## Computed effective hole mass, minimum direct gap and effective electron mass of crystals of space group I-4

The following table summarizes calculated effective hole mass, minimum direct gap and effective electron mass for 6 crystals of space group I-4. The calculations employed AK13 as implemented in VASP 6.6.1. The crystal structures entering these calculations had been optimized with r2SCAN.

| crystal | hole mass (mₑ) | minimum direct gap (eV) | electron mass (mₑ) |
|---|---|---|---|
| BeAu2SnS4 | 0.694 | 0.780 | 0.214 |
| BeAg2SnS4 | 1.216 | 1.929 | 0.418 |
| NaCdAgSiS4 | 1.978 | 3.216 | 0.435 |
| CdCuAgSiS4 | 0.942 | 1.969 | 0.343 |
| LiCdAgSiS4 | 1.584 | 3.199 | 0.439 |
| CdAgAuSiS4 | 1.140 | 1.937 | 0.303 |

Among the crystals considered, NaCdAgSiS4 has the largest effective hole mass (1.978 mₑ), while BeAu2SnS4 has the smallest (0.694 mₑ). With some exceptions, the crystals with a larger effective electron mass also show a larger effective hole mass. One departure from the trend concerns CdCuAgSiS4 and CdAgAuSiS4: the effective electron mass of CdCuAgSiS4 is larger (0.343 mₑ versus 0.303 mₑ), yet its effective hole mass (0.942 mₑ) is smaller than that of CdAgAuSiS4 (1.140 mₑ).